Minimum optical phonon frequency, lattice parameter a and elastic constant C33 across crystals of space group P4/mmm that contain carbon

This brief covers 8 crystals of space group P4/mmm that contain carbon. For each, it gives minimum optical phonon frequency, lattice parameter a and elastic constant C33. The values come from PBEsol calculations run in the unnamed plane-wave code.

```
crystal	min. optical phonon at Γ (cm⁻¹)	a (Å)	C33 (GPa)
Ti4CN3	202.49	2.987	628
ZrTaCN	179.35	3.199	746
HfNbCN	174.54	3.158	608
Hf2TaNbC4	116.94	3.199	664
Hf3TiC4	111.62	3.215	541
MgTiCo6C2	109.82	3.710	427
ZrVSiC	-209.10	3.304	294
ZrAlSiC	-274.08	3.396	179
```

At the top of the elastic constant C33 range is ZrTaCN, with 746 GPa. At the bottom is ZrAlSiC, with 179 GPa. The minimum optical phonon frequency and the elastic constant C33 tend to rise together. Crystals with a higher minimum optical phonon frequency mostly have a higher elastic constant C33. Ti4CN3 goes against this trend. Its minimum optical phonon frequency is higher than that of ZrTaCN, 202.49 cm⁻¹ against 179.35 cm⁻¹. Yet its elastic constant C33 is lower, 628 GPa against 746 GPa. The 3 crystals that contain nitrogen have a mean elastic constant C33 of 661 GPa. The others average 421 GPa. In the table below, a negative frequency denotes an imaginary one. A structure with an imaginary frequency is not stable in this form.